## Maximum atomic spin moment and maximum gap near the Fermi level of point defects in crystals that contain scandium from calculation

Calculations with CP2K at the LDA level yielded the maximum atomic spin moment and maximum gap near the Fermi level reported below for 11 point defects in crystals that contain scandium. Structural relaxation preceded these calculations and was done with PBEsol.

```
crystal    crystal structure                                                                     defect  max. spin moment of an atom (μB)  max. gap near the Fermi level (eV)
ScFeBi2O6                 R3                          Fe-on-Bi antisite (site 2 of 2), cell of 30 atoms                             4.109                               0.536
ScAlGa2N4              P-42m                                                                      25% C                             0.645                               1.703
YSc3O6                    R3                                                Y vacancy, cell of 39 atoms                             0.561                               3.978
Sc2AlInO6                 R3                                                 Sn-doped, cell of 40 atoms                             0.516                               2.541
ScGa2InO6                 R3                                               Sc vacancy, cell of 39 atoms                             0.471                               2.448
Sc2GaInO6                 R3                                 Sc vacancy (site 1 of 2), cell of 39 atoms                             0.458                               3.372
Sc3GaInN5                 Cm                                           N interstitial, cell of 31 atoms                             0.384                               0.398
ScGaInN3                Imm2  N interstitial, −2.4% biaxial strain in the (001) plane, cell of 31 atoms                             0.351                               0.488
ScGaBi2O6                 R3                                                 Pb-doped, cell of 40 atoms                             0.268                               2.430
ScAl2InN4                I-4                                               Sc vacancy, cell of 31 atoms                             0.250                               1.171
Sc2Ge2O7                C2/m                                                 Bi-doped, cell of 33 atoms                             0.236                               2.281
```

The largest maximum gap near the Fermi level in the table is found for the Y vacancy in YSc3O6, at 3.978 eV, and the smallest for the N interstitial in Sc3GaInN5, at 0.398 eV. Within this table, the maximum atomic spin moment and the maximum gap near the Fermi level show no clear relation to each other.